# The volume per atom, transverse speed of sound and elastic constant C33 of crystals that contain barium

This table collects calculated values of volume per atom, transverse speed of sound and elastic constant C33 for 15 crystals that contain barium. The calculations used PBEsol as implemented in GPAW 26.7.0. The mean atomic mass in the table comes from the chemical formula, not from the calculations.

```json
[
  {"crystal": "BaPb2 (CdI2 type)", "volume per atom (Å³)": 36.5, "transverse speed of sound (km/s)": 1.4, "C33 (GPa)": 37.11, "mean atomic mass (u)": 183.9},
  {"crystal": "BaHgAsF (P4/nmm)", "volume per atom (Å³)": 22.8, "transverse speed of sound (km/s)": 1.5, "C33 (GPa)": 56.56, "mean atomic mass (u)": 108.0},
  {"crystal": "BaGaGeH (P3m1)", "volume per atom (Å³)": 20.7, "transverse speed of sound (km/s)": 2.6, "C33 (GPa)": 60.00, "mean atomic mass (u)": 70.2},
  {"crystal": "BaMg2Bi2 (P-3m1)", "volume per atom (Å³)": 33.5, "transverse speed of sound (km/s)": 1.9, "C33 (GPa)": 60.58, "mean atomic mass (u)": 120.8},
  {"crystal": "BaPbBi2 (P4/mmm)", "volume per atom (Å³)": 32.5, "transverse speed of sound (km/s)": 1.4, "C33 (GPa)": 66.04, "mean atomic mass (u)": 190.6},
  {"crystal": "BaNaVF6 (P312)", "volume per atom (Å³)": 16.4, "transverse speed of sound (km/s)": 2.2, "C33 (GPa)": 66.53, "mean atomic mass (u)": 36.1},
  {"crystal": "BaMg2Sb2 (P-3m1)", "volume per atom (Å³)": 31.6, "transverse speed of sound (km/s)": 2.4, "C33 (GPa)": 69.17, "mean atomic mass (u)": 85.9},
  {"crystal": "BaSi2 (P-3m1)", "volume per atom (Å³)": 24.6, "transverse speed of sound (km/s)": 3.0, "C33 (GPa)": 75.46, "mean atomic mass (u)": 64.5},
  {"crystal": "BaTeO4 (I4_1/a)", "volume per atom (Å³)": 16.7, "transverse speed of sound (km/s)": 2.1, "C33 (GPa)": 80.00, "mean atomic mass (u)": 54.8},
  {"crystal": "BaMgC2O6 (R-3m)", "volume per atom (Å³)": 12.1, "transverse speed of sound (km/s)": 3.0, "C33 (GPa)": 86.36, "mean atomic mass (u)": 28.2},
  {"crystal": "BaLi2S2 (P-3m1)", "volume per atom (Å³)": 22.3, "transverse speed of sound (km/s)": 2.9, "C33 (GPa)": 89.70, "mean atomic mass (u)": 43.1},
  {"crystal": "BaMg2As2 (P-3m1)", "volume per atom (Å³)": 26.5, "transverse speed of sound (km/s)": 2.9, "C33 (GPa)": 91.54, "mean atomic mass (u)": 67.2},
  {"crystal": "Ba3GeSe4 (P4/mmm)", "volume per atom (Å³)": 32.5, "transverse speed of sound (km/s)": 2.1, "C33 (GPa)": 99.20, "mean atomic mass (u)": 100.1},
  {"crystal": "BaGeF6 (R-3m)", "volume per atom (Å³)": 13.8, "transverse speed of sound (km/s)": 2.3, "C33 (GPa)": 128.86, "mean atomic mass (u)": 40.5},
  {"crystal": "BaPd2P2 (I4/mmm)", "volume per atom (Å³)": 18.5, "transverse speed of sound (km/s)": 2.6, "C33 (GPa)": 165.44, "mean atomic mass (u)": 82.4}
]
```

The transverse speed of sound and the mean atomic mass broadly run in opposite directions. One exception is BaMg2As2. Its transverse speed of sound of 2.9 km/s exceeds the 2.2 km/s of BaNaVF6, but its mean atomic mass (67.2 u) is higher than that of BaNaVF6 (36.1 u). The transverse speed of sound falls steadily in the series BaMg2As2 2.9 km/s, BaMg2Sb2 2.4 km/s, BaMg2Bi2 1.9 km/s, in which one element descends its group.